Calculated minimum direct gap and refractive index across crystals that contain antimony

Here we have 6 crystals that contain antimony. Their minimum direct gap and refractive index were computed with PBEsol, using the unnamed code.

| crystal | minimum direct gap (eV) | long-wavelength refractive index |
|---|---|---|
| TiCoSb (half-Heusler) | 1.808 | 4.45 |
| AlSb (zinc blende) | 1.471 | 3.44 |
| NbSbO4 (Pna2_1) | 2.716 | 2.52 |
| NbIn2SbO8 (Cm) | 2.080 | 2.11 |
| Sc2NbSbO8 (Cm) | 3.534 | 2.09 |
| Li3SbO4 (I4/mmm) | 2.408 | 2.03 |

There is a clear tendency in the table for a higher refractive index to come with a smaller minimum direct gap. Look at TiCoSb and AlSb to see that the rule is not strict: TiCoSb has a higher refractive index (4.45 against 3.44), but a larger minimum direct gap (1.808 eV against 1.471 eV). Although NbIn2SbO8 and Sc2NbSbO8 share nearly the same refractive index, 2.11 and 2.09, their minimum direct gaps of 2.080 eV and 3.534 eV are clearly different.